Below are the mean nearest-neighbour distance and minimum direct gap of 8 films with (001) faces. They were calculated, not measured. The method was PBEsol, and the program was the unnamed code.

| crystal | crystal structure | film | mean nearest-neighbour distance (Å) | minimum direct gap (eV) |
|---|---|---|---|---|
| BaTiS4(001) | C2/c | 11.1 Å | 2.31 | 1.304 |
| GaCl2(001) | Pnna | 4.7 Å | 2.29 | 3.999 |
| WPbO4(001) | I4_1/a | 9.0 Å | 1.91 | 3.228 |
| PbTe(001) | – | 10 Å, Pb at the surface | 3.13 | 0.759 |
| NbGaO4(001) | P2/c | 9.9 Å | 1.88 | 2.584 |
| ZrS2(001) | P2_1/c | 9.3 Å | 2.45 | 1.194 |
| Li2O(001) | Pnma | 14.6 Å | 1.91 | 2.763 |
| Sr5TeSe4(001) | I4/m | 6.3 Å | 3.06 | 2.263 |

GaCl2(001) has the largest minimum direct gap of the table, 3.999 eV. PbTe(001) has the smallest, 0.759 eV. In most pairs of crystals, the one with the larger mean nearest-neighbour distance has the smaller minimum direct gap. GaCl2(001) does not fit this pattern when set beside NbGaO4(001). Its mean nearest-neighbour distance is larger, 2.29 Å against 1.88 Å. Its minimum direct gap is larger, 3.999 eV against 2.584 eV.